**Crystals that contain oxygen: Debye temperature, effective electron mass and elastic constant C33**

The table below gives the Debye temperature, effective electron mass and elastic constant C33 of 6 crystals that contain oxygen. All values were obtained from PBE calculations carried out in VASP.

| crystal | structure | elastic Debye temperature (K) | electron mass (mₑ) | C33 (GPa) |
|---|---|---|---|---|
| AlGa3O6 | R3 | 646.86 | 0.259 | 345.79 |
| CaSnO3 | R-3 | 461.69 | 0.376 | 165.21 |
| AlCuO2 | R-3m | 610.29 | 0.657 | 528.18 |
| Li2TaSbO6 | R3 | 596.16 | 0.683 | 280.29 |
| La2AlBiO6 | R-3 | 341.37 | 0.874 | 188.88 |
| Ni2PtTeO6 | R3 | 365.41 | 2.481 | 160.61 |

Crystals with a higher Debye temperature generally have a smaller effective electron mass. This tendency is not without exceptions. AlCuO2 has a higher Debye temperature than CaSnO3 (610.29 K against 461.69 K), yet its effective electron mass is larger (0.657 mₑ against 0.376 mₑ).